Values of maximum lasting d-shell moment and Sommerfeld coefficient for 17 crystals that contain germanium are given below. They were computed with w2dynamics using PBEsol+DMFT. Before the property calculations, each structure was relaxed with r2SCAN. The DMFT results are for the paramagnetic state at 600 K.

```
crystal,structure,max. lasting moment of a d shell (μB),Sommerfeld coefficient γ (mJ/(K²·mol of atoms))
NiPdGe,P4/nmm,0.019,0.403
MoGe2,I4/mmm,0.000,0.438
PdGe,Pnma,0.018,0.538
Ti2SiGe,P2_1/c,0.065,0.604
NbWSi2Ge2,Cmmm,0.091,0.641
TiNbSi3Ge,C2,0.037,0.676
NiSiGe,half-Heusler,0.026,0.805
Ti2NbSi4Ge2,C222,0.066,0.821
NiIrGe2,Pmc2_1,0.012,0.828
NiSiGe,P4/mmm,0.049,0.863
NiPt3Si4Ge4,P4/mmm,0.034,0.909
TiGe2,Fddd,0.106,0.972
VGe,P2_13,0.192,1.587
Ti2Pd3WGe3,Amm2,0.293,2.025
Ga4Co6GeSn3,C2,0.289,3.001
TiCo2Ge,Heusler,0.491,6.256
FeGePb,Ima2,1.785,21.628
```

The data show a general tendency for maximum lasting d-shell moment to increase as Sommerfeld coefficient increases. NiIrGe2 departs from the tendency relative to Ti2SiGe: Sommerfeld coefficient 0.828 mJ/(K²·mol of atoms) against 0.604 mJ/(K²·mol of atoms), maximum lasting d-shell moment 0.012 μB against 0.065 μB. Its maximum lasting d-shell moment is thus smaller although its Sommerfeld coefficient is larger. The largest maximum lasting d-shell moment in the table is that of FeGePb (1.785 μB), the smallest that of MoGe2 (0.000 μB).